## Results for crystals that contain silicon: mean nearest-neighbour distance, formation energy and density

Listed are 10 crystals that contain silicon with their mean nearest-neighbour distance, formation energy and density, as calculated by PBE in VASP.

```
crystal	structure	mean nearest-neighbour distance (Å)	formation energy (eV/atom)	density (g/cm³)
SiGe2Pb	I-42d	2.523	0.1721	5.886
Si5GeSn2	P1	2.436	0.1220	3.826
Si3Ge	R3m	2.380	0.0161	3.079
SiGePbS6	P2	2.220	-0.1157	2.831
Nb2SiC	P-6m2	2.381	-0.3037	6.654
Hf3Ta5Si8	Pm	2.529	-0.5443	10.785
ZrHfCo4Si2Ge2	Amm2	2.380	-0.6122	8.350
ZrTaSi2	Pmc2_1	2.551	-0.6562	8.280
ZrPtSi2	Pmma	2.574	-0.6770	8.532
Cs2Na2SiO4	P-1	2.088	-2.0005	3.910
```

At the ends of the range of the density stand Hf3Ta5Si8 (10.785 g/cm³) and SiGePbS6 (2.831 g/cm³). Crystals with a larger mean nearest-neighbour distance tend to have a higher density as well, though not without exceptions.

One departure from this is found for SiGe2Pb compared with ZrHfCo4Si2Ge2. The mean nearest-neighbour distance is larger for SiGe2Pb (2.523 Å against 2.380 Å), but the density is lower (5.886 g/cm³ against 8.350 g/cm³). The tendency is also broken by Si3Ge and Cs2Na2SiO4: the mean nearest-neighbour distance is larger for Si3Ge (2.380 Å) than for Cs2Na2SiO4 (2.088 Å), yet the density of Si3Ge, 3.079 g/cm³, is lower than the 3.910 g/cm³ found for Cs2Na2SiO4. A mean density of 8.387 g/cm³ is obtained for the 3 crystals that contain zirconium, compared with 5.282 g/cm³ for the rest.